Calculated minimum direct gap, density and volume per atom of crystals that contain nitrogen

The table lists the minimum direct gap, density and volume per atom of 9 crystals that contain nitrogen, calculated with r2SCAN in VASP. No calculation is needed for the mean atomic mass: the formula gives it.

| crystal | structure | minimum direct gap (eV) | density (g/cm³) | volume per atom (Å³) | mean atomic mass (u) |
|---|---|---|---|---|---|
| GaIn4B3N8 | P3m1 | 0.40 | 6.143 | 11.4 | 42.09 |
| Sr3BiN | Pm-3m | 0.57 | 5.639 | 28.6 | 97.17 |
| YSc2AlN4 | P2/m | 0.69 | 4.678 | 11.6 | 32.73 |
| AlB5P2N4 | Cm | 0.97 | 2.440 | 11.3 | 16.58 |
| YGa2N3 | Immm | 1.40 | 6.610 | 11.3 | 45.06 |
| Ge2SiN4 | I-42d | 3.22 | 5.092 | 10.7 | 32.77 |
| GaB4N5 | R3m | 3.40 | 4.389 | 6.9 | 18.30 |
| KLi2BN2 | I4/mmm | 4.40 | 2.184 | 11.6 | 15.30 |
| SiC2N4 | Pn-3m | 4.82 | 1.225 | 20.9 | 15.45 |

Where the minimum direct gap is larger, the mean atomic mass tends to be lower. The trend fails for YGa2N3 against YSc2AlN4. With the larger minimum direct gap (1.40 eV against 0.69 eV), YGa2N3 has the higher mean atomic mass (45.06 u against 32.73 u). The minimum direct gap ranges from 0.40 eV for GaIn4B3N8 to 4.82 eV for SiC2N4.